Calculated Young's modulus, minimum optical phonon frequency and volume per atom for crystals of space group Imm2

We calculate the Young's modulus, minimum optical phonon frequency and volume per atom of 7 crystals of space group Imm2 with PET-MAD-S 1.6, using UPET 0.3.1, and collect the results below.

<table>
<tr><th>crystal</th><th>Young's modulus (GPa)</th><th>min. optical phonon at Γ (cm⁻¹)</th><th>volume per atom (Å³)</th></tr>
<tr><td>Al6InSb5As2</td><td>73.20</td><td>37.93</td><td>28.3</td></tr>
<tr><td>Al2Ga3Sb2As3</td><td>89.18</td><td>55.15</td><td>25.2</td></tr>
<tr><td>Al3In2As3P2</td><td>90.58</td><td>53.38</td><td>24.0</td></tr>
<tr><td>Zn3Hg2SeS4</td><td>57.99</td><td>16.98</td><td>22.6</td></tr>
<tr><td>CuAuSn2</td><td>73.53</td><td>40.98</td><td>20.9</td></tr>
<tr><td>TiTaS2</td><td>226.73</td><td>135.70</td><td>15.1</td></tr>
<tr><td>Hf2NbCN2</td><td>335.41</td><td>118.04</td><td>11.6</td></tr>
</table>

The Young's modulus and the minimum optical phonon frequency mostly increase together across the table. Compare Al3In2As3P2 and Al2Ga3Sb2As3. The Young's modulus of Al3In2As3P2 is higher, 90.58 GPa against 89.18 GPa, yet its minimum optical phonon frequency of 53.38 cm⁻¹ is lower than the 55.15 cm⁻¹ of Al2Ga3Sb2As3.